The surface energy and mean nearest-neighbour distance in this table came from PBE calculations run in Quantum ESPRESSO, one for each of the 8 films with (110) faces that contain nitrogen.

| crystal | crystal structure | film | surface energy (J/m²) | mean nearest-neighbour distance (Å) |
|---|---|---|---|---|
| TiN(110) | rock salt | 6.0 Å | 2.7 | 2.01 |
| HfTiCN(110) | P4/mmm | 4.5 Å | 1.5 | 2.14 |
| Ti4CN3(110) | P4/mmm | 4.3 Å | 1.4 | 2.06 |
| ZrHfN2(110) | P4/mmm | 6.9 Å | 1.4 | 2.22 |
| TiCrN2(110) | P4/mmm | 8.4 Å | 1.1 | 2.04 |
| YScN2(110) | P4/mmm | 16.6 Å | 0.9 | 2.29 |
| ScInN2(110) | P4/mmm | 4.6 Å | 0.9 | 2.20 |
| YInN2(110) | P4/mmm | 7.2 Å | 0.8 | 2.35 |

For mean nearest-neighbour distance, the range ran from 2.01 Å for TiN(110) up to 2.35 Å for YInN2(110). There was a rough trend the other way round: a larger mean nearest-neighbour distance tended to come with a lower surface energy. HfTiCN(110) and TiCrN2(110) were among the cases that broke the trend. With 2.14 Å, HfTiCN(110) had a mean nearest-neighbour distance that was larger than the 2.04 Å of TiCrN2(110), and still its surface energy of 1.5 J/m² was higher than the 1.1 J/m² of TiCrN2(110).